The values in the table were obtained from PBEsol calculations in FLEUR MaX-R8.1 and cover the densities of states near the Fermi level of 13 crystals of four elements. The calculations started from crystal structures that had been relaxed with PBE. The mean atomic mass was taken from the chemical formula and was not calculated.

| crystal | structure | mean atomic mass (u) | DOS within 0.2 eV of the Fermi level (states/eV per atom) |
|---|---|---|---|
| Al4NiCu2Pt | Pmmm | 61 | 0.24 |
| Ni2Pd2Si3Ge | Pm | 61 | 0.34 |
| Hf2TiCrN4 | P2/m | 64 | 0.41 |
| LiY3Cd2Pd2 | R-3m | 89 | 0.87 |
| Li4Mg2SnPb | R-3m | 50 | 0.23 |
| Ba2TiTaO6 | P4/mmm | 60 | 0.23 |
| Sr2AlIn2Pb | P3m1 | 107 | 0.54 |
| Ti2VCN2 | P3m1 | 31 | 0.46 |
| LuCo2SiGe | I4mm | 79 | 0.58 |
| TaNb2WGe4 | R3m | 105 | 0.57 |
| BaAl2SnO6 | P4/mmm | 41 | 0.25 |
| Y4MgScRu2 | R-3m | 78 | 1.01 |
| TiAlCoPt | Pmmm | 82 | 0.74 |

On the whole, the mean atomic mass was higher where the density of states near the Fermi level was higher, although the tendency was not strict. Against this tendency, Y4MgScRu2 had a higher density of states near the Fermi level than Sr2AlIn2Pb (1.01 states/eV per atom against 0.54 states/eV per atom) but a mean atomic mass that was lower (78 u against 107 u). A further deviation appeared when Ti2VCN2 was compared with Al4NiCu2Pt. The mean atomic mass of Ti2VCN2 came out lower (31 u against 61 u), although Ti2VCN2 had the higher density of states near the Fermi level (0.46 states/eV per atom against 0.24 states/eV per atom).